Crystals of space group P3m1 that contain carbon: minimum optical phonon frequency, formation energy and lattice parameter a

Calculated here with PET-MAD-S 1.6 in UPET 0.3.1: minimum optical phonon frequency, formation energy and lattice parameter a of 16 crystals of space group P3m1 that contain carbon, one row per crystal. The mean atomic mass is not a calculated result but follows directly from the formula.

| crystal | min. optical phonon at Γ (cm⁻¹) | formation energy (eV/atom) | a (Å) | mean atomic mass (u) |
|---|---|---|---|---|
| BaHg2TeC | -35.16 | 0.13 | 4.4022 | 135.6 |
| Si3Sn4C | 35.30 | 0.66 | 4.0670 | 71.4 |
| Ge2SnPb5C4 | 11.65 | 1.04 | 3.7113 | 112.3 |
| Si7C | 98.95 | 0.24 | 3.6518 | 26.1 |
| Zr5Ge3PbC3 | -28.40 | -0.11 | 3.5132 | 76.4 |
| Ta5Ge3PbC3 | -53.04 | 0.16 | 3.2363 | 113.8 |
| GeSnC4 | 104.24 | 1.14 | 3.1919 | 39.9 |
| HfMoC | 116.12 | -0.53 | 3.1245 | 95.5 |
| NbSi4C5 | 100.08 | -0.19 | 3.1213 | 26.5 |
| TiTa5Al2C4 | 49.93 | -0.72 | 3.0955 | 87.9 |
| Zr3Mo3C2N4 | 77.74 | -0.77 | 3.0697 | 53.5 |
| Ta3VC2 | 54.14 | -0.66 | 3.0668 | 103.0 |
| Hf3Mo3C2N4 | 64.49 | -0.77 | 3.0374 | 75.3 |
| TiNbCN | 73.08 | -0.91 | 2.9901 | 41.7 |
| Ti3Mo3C2N4 | 93.79 | -0.91 | 2.9302 | 42.6 |
| NbW3CN3 | 68.04 | -0.42 | 2.9082 | 87.3 |

The highest minimum optical phonon frequency in the table belongs to HfMoC (116.12 cm⁻¹), the lowest minimum optical phonon frequency to Ta5Ge3PbC3 (-53.04 cm⁻¹). On the whole, minimum optical phonon frequency and mean atomic mass move in opposite directions. Where the minimum optical phonon frequency is higher, the mean atomic mass is mostly lower. Compared with TiNbCN, HfMoC has a higher minimum optical phonon frequency, 116.12 cm⁻¹ against 73.08 cm⁻¹, and nevertheless a higher mean atomic mass, 95.5 u against 41.7 u. Also off the trend are Ta3VC2 and Zr5Ge3PbC3. The minimum optical phonon frequency of Ta3VC2 is higher (54.14 cm⁻¹ against -28.40 cm⁻¹), while its mean atomic mass is higher than that of Zr5Ge3PbC3 (103.0 u against 76.4 u). Mean minimum optical phonon frequency: -23.26 cm⁻¹ for the 3 crystals that contain lead, 69.29 cm⁻¹ for all others.

Imaginary frequencies are written as negative numbers in the phonon table. Any one of them shows that the structure is unstable in this form.